### Crystals of space group Pmm2 that contain silver and their lattice parameter b and lattice parameter a

The lattice parameter b and lattice parameter a of 9 crystals of space group Pmm2 that contain silver follow. They were calculated with SIESTA 5.4.2, using AM05.

```json
[
  {"crystal": "Cu3Ag3Sn2", "b (Å)": 5.776, "a (Å)": 4.54},
  {"crystal": "Ni3Ag3Sn2", "b (Å)": 5.710, "a (Å)": 4.46},
  {"crystal": "Cu3Ag3Bi2", "b (Å)": 5.764, "a (Å)": 4.45},
  {"crystal": "Ag3Pd3Sn2", "b (Å)": 5.847, "a (Å)": 4.64},
  {"crystal": "In2Cu3Ag3", "b (Å)": 5.774, "a (Å)": 4.53},
  {"crystal": "YAgTeS", "b (Å)": 5.050, "a (Å)": 4.38},
  {"crystal": "Al2Cu3Ag3", "b (Å)": 5.508, "a (Å)": 4.36},
  {"crystal": "AlAgTeS", "b (Å)": 4.258, "a (Å)": 3.99},
  {"crystal": "ScAgTeS", "b (Å)": 4.772, "a (Å)": 4.25}
]
```

As a rule, the lattice parameter b is larger where the lattice parameter a is larger. The rule is not strict. Not every pair fits. For Ni3Ag3Sn2 the lattice parameter a is 4.46 Å and the lattice parameter b is 5.710 Å. For Cu3Ag3Bi2 they are 4.45 Å and 5.764 Å. The lattice parameter b of Ni3Ag3Sn2 is smaller, although its lattice parameter a is larger. Whether each crystal can be made remains open. Some appear only on paper.